The band gaps shown for these 11 crystals that contain molybdenum come from G0W0@PBE calculations run in VASP. Before these calculations, the structures had been relaxed with rVV10. The mean atomic mass is derived from the formula alone.

```
crystal	band gap (eV)	mean atomic mass (u)
WMoSe4 (P-6m2)	1.300	99
WMoO6 (Pm)	2.810	47
MoO3 (P2_1/m)	3.226	36
MoSe2 (R3m)	1.204	85
WMoS4 (P-6m2)	1.425	68
Mo2TeS3 (P3m1)	0.648	69
MoTeSe (P-3m1)	0.781	101
WMoSe2S2 (P-6m2)	1.225	84
WMoTe4 (P-6m2)	1.048	132
Mo2Te3Se (P3m1)	0.927	109
MoSe2 (P6_3/mmc)	1.197	85
```

Of the crystals listed, MoO3 has the largest band gap, at 3.226 eV, and Mo2TeS3 the smallest, at 0.648 eV. Crystals with a higher mean atomic mass tend to have a smaller band gap, though not in every case. Compared with Mo2TeS3, WMoSe4 has the higher mean atomic mass (99 u against 69 u) and still the larger band gap (1.300 eV against 0.648 eV). Down one group of the periodic table, the band gap falls at every step: WMoS4 1.425 eV, WMoSe4 1.300 eV, WMoTe4 1.048 eV.